Surface energy and band gap of films that contain oxygen: calculated values

The following table gives calculated values of the surface energy and band gap for 8 films that contain oxygen. All calculations were carried out with PBE in GPAW.

```json
[
  {"crystal": "BaHfO2(11-20)", "crystal structure": "R3m", "film": "3.7 Å", "surface energy (J/m²)": 0.13, "band gap (eV)": 0.00},
  {"crystal": "TiTaO4(010)", "crystal structure": "Cmmm", "film": "13.6 Å", "surface energy (J/m²)": 0.42, "band gap (eV)": 0.00},
  {"crystal": "VRuO4(010)", "crystal structure": "Cmmm", "film": "6.7 Å", "surface energy (J/m²)": 0.43, "band gap (eV)": 0.00},
  {"crystal": "Sr4Bi2O(100)", "crystal structure": "I4/mmm", "film": "5.1 Å", "surface energy (J/m²)": 0.54, "band gap (eV)": 0.56},
  {"crystal": "TaAlO4(001)", "crystal structure": "C2/m", "film": "18.6 Å", "surface energy (J/m²)": 0.71, "band gap (eV)": 3.82},
  {"crystal": "TiWO4(001)", "crystal structure": "P2/c", "film": "4.9 Å", "surface energy (J/m²)": 0.71, "band gap (eV)": 0.95},
  {"crystal": "Sr2ZnWO6(010)", "crystal structure": "P2_1/c", "film": "8.5 Å", "surface energy (J/m²)": 0.93, "band gap (eV)": 2.28},
  {"crystal": "ZrSnO4(001)", "crystal structure": "I4_1/amd", "film": "3.4 Å", "surface energy (J/m²)": 1.24, "band gap (eV)": 0.90}
]
```

The highest surface energy in the table was that of ZrSnO4(001), 1.24 J/m², and the lowest was that of BaHfO2(11-20), 0.13 J/m². In most cases, a crystal with a higher surface energy than another also had a larger band gap. An exception was found in ZrSnO4(001) and TaAlO4(001). Although the surface energy was higher for ZrSnO4(001) (1.24 J/m²) than for TaAlO4(001) (0.71 J/m²), the band gap of ZrSnO4(001) was smaller: 0.90 eV against 3.82 eV.